The ionisation energy, electron affinity and minimum direct gap shown here were calculated for 11 films with (001) faces with VASP 6.6.1 at the rev-vdW-DF2 level. The calculations start from structures that had already been relaxed with PBEsol.

| crystal | crystal structure | film | ionisation energy (eV) | electron affinity (eV) | minimum direct gap (eV) |
|---|---|---|---|---|---|
| Rb2CaH3Br(001) | – | 15 Å, Br at the surface | 6.01 | 2.43 | 3.81 |
| HfTiO4(001) | C2/m | 14.5 Å | 7.10 | 4.18 | 3.26 |
| WPbO4(001) | I4_1/a | 14.9 Å | 7.28 | 4.26 | 3.16 |
| Rb2CaH4(001) | – | 15 Å, H at the surface | 4.20 | 1.23 | 3.14 |
| LuGaO3(001) | C2/m | 17.9 Å | 6.58 | 4.93 | 1.65 |
| AgF(001) | rock salt | 4.9 Å | 6.05 | 5.82 | 1.28 |
| NaMgAs(001) | P4/nmm | 14.2 Å | 3.23 | 2.27 | 0.97 |
| PbTe(001) | rock salt | 19.3 Å | 4.76 | 3.82 | 0.94 |
| CdAs(001) | Pbca | 8.0 Å | 4.81 | 4.09 | 0.75 |
| SrCaPdO3(001) | – | 13 Å, Ca at the surface | 3.89 | 3.40 | 0.49 |
| Sr2PdO3(001) | – | 13 Å, Sr at the surface | 3.13 | 2.80 | 0.48 |

For most crystals, the higher the ionisation energy, the larger the minimum direct gap. The trend does not always hold. WPbO4(001) has a higher ionisation energy than Rb2CaH3Br(001) (7.28 eV against 6.01 eV), yet its minimum direct gap is smaller: 3.16 eV compared with 3.81 eV. For Rb2CaH3Br(001) the ionisation energy is 6.01 eV, for AgF(001) it is 6.05 eV, almost the same. The minimum direct gap, by contrast, is 3.81 eV for Rb2CaH3Br(001) and 1.28 eV for AgF(001).